## Scandium-doped crystals, calculated distance to the site's neighbours, maximum gap near the Fermi level and substitution energy

The following distance to the site's neighbours, maximum gap near the Fermi level and substitution energy values were obtained from VASP calculations with PBEsol. The set comprised 12 scandium-doped crystals.

```
crystal     crystal structure                                                              defect  mean distance to neighbours (Å)  max. gap near the Fermi level (eV)  substitution energy (eV)
Y2Si2O7                  C2/m                                          Sc-doped, cell of 33 atoms                            2.121                               4.847                       0.4
YNbO4                    P2/c                                          Sc-doped, cell of 24 atoms                            2.268                               3.303                       1.0
La2O3                    Ia-3                                          Sc-doped, cell of 40 atoms                            2.198                               3.276                       0.4
CaH2CClO3                C2/m                                          Sc-doped, cell of 32 atoms                            2.280                               3.040                       0.9
AlGa3O6                    Cm                                          Sc-doped, cell of 30 atoms                            1.963                               2.767                      -3.3
AlBN2                    P3m1  Sc-doped, −2% biaxial strain in the (0001) plane, cell of 32 atoms                            1.947                               2.758                       1.7
GaAlN2                   P3m1                                          Sc-doped, cell of 32 atoms                            2.042                               2.675                       0.0
BaSrTi2O6                  Cm                                          Sc-doped, cell of 30 atoms                            2.070                               2.127                       1.5
Ba2ZrSnO6              P4/mmm                                          Sc-doped, cell of 30 atoms                            2.792                               1.815                       1.8
Si4SnC5                  P3m1                                          Sc-doped, cell of 40 atoms                            2.115                               1.131                      -1.2
TiSiC2                   P3m1                                          Sc-doped, cell of 36 atoms                            2.158                               0.503                       1.1
Al2GaIn3N6               P3m1                                          Sc-doped, cell of 36 atoms                            2.061                               0.429                      -3.5
```

The upper end of the maximum gap near the Fermi level range was 4.847 eV, for Sc-doped Y2Si2O7. The lower end was 0.429 eV, for Sc-doped Al2GaIn3N6. Across these crystals, the maximum gap near the Fermi level gave no useful indication of the distance to the site's neighbours.

The energies listed were for neutral defects, referenced to the pure elements as the source and sink of atoms.